The following table gives the calculated distance to the site's neighbours and change in volume per atom of 10 gallium-doped crystals that contain germanium. The calculations were carried out with PET-OMat-S in UPET 0.3.1.

| crystal | crystal structure | defect | mean distance to neighbours (Å) | change in volume (%) |
|---|---|---|---|---|
| ZnCdSiGeO6 | R3 | Ga-doped, cell of 40 atoms | 2.1691 | -2.422 |
| Mg2Ge | antifluorite | Ga-doped, cell of 24 atoms | 2.7683 | 0.163 |
| Si3Ge | Pmma | Ga-doped, cell of 32 atoms | 2.4075 | 0.754 |
| MgGeP2 | I-42d | Ga-doped, cell of 32 atoms | 2.4585 | -0.857 |
| ZnCu2GeS4 | I-4 | Ga-doped, cell of 32 atoms | 2.3038 | 0.072 |
| BaAlGe | P-6m2 | Ga-doped, +2.25% biaxial strain in the (0001) plane, cell of 24 atoms | 2.5976 | -0.245 |
| Si2GeSn | P3m1 | Ga-doped, cell of 36 atoms | 2.5480 | 0.364 |
| HfGeO4 | F-43m | Ga-doped, cell of 24 atoms | 1.8477 | -9.996 |
| Si5GeC4 | Imm2 | Ga-doped, cell of 30 atoms | 2.0309 | 0.979 |
| Si5GeN8 | Cc | Ga-doped, cell of 28 atoms | 1.8896 | 2.138 |

When the entries are compared, no systematic connection is found between the change in volume per atom and the distance to the site's neighbours. The distance to the site's neighbours ranges from 1.8477 Å for Ga-doped HfGeO4 to 2.7683 Å for Ga-doped Mg2Ge.